The table below lists the minimum direct gaps of 7 crystals of space group P1, calculated with HSE06@PBE in GPAW. The structures themselves were relaxed with PBE+D3(BJ), not with the method used for the values. Mean atomic masses were taken from the formulas, not from the calculations.

```
crystal,mean atomic mass (u),minimum direct gap (eV)
Sb3As5O12,46.59,4.48
YTaBr2Cl6,64.24,3.09
Mo3Se2S4,63.78,1.54
SnSeS,76.58,1.67
W4Se3S5,94.38,1.60
As5P3O12,32.98,4.45
Bi3As5O12,59.68,3.89
```

Among these crystals, Mo3Se2S4 has the smallest minimum direct gap (1.54 eV) and Sb3As5O12 the largest (4.48 eV). Compare the minimum direct gap and mean atomic mass columns: a larger minimum direct gap tends to go with a lower mean atomic mass.

One pair that goes against it is SnSeS (minimum direct gap 1.67 eV, mean atomic mass 76.58 u) and Mo3Se2S4 (minimum direct gap 1.54 eV, mean atomic mass 63.78 u). SnSeS has the larger minimum direct gap, yet its mean atomic mass is higher. Mean minimum direct gap: 1.60 eV for the 3 crystals that contain sulfur, 3.98 eV for all others.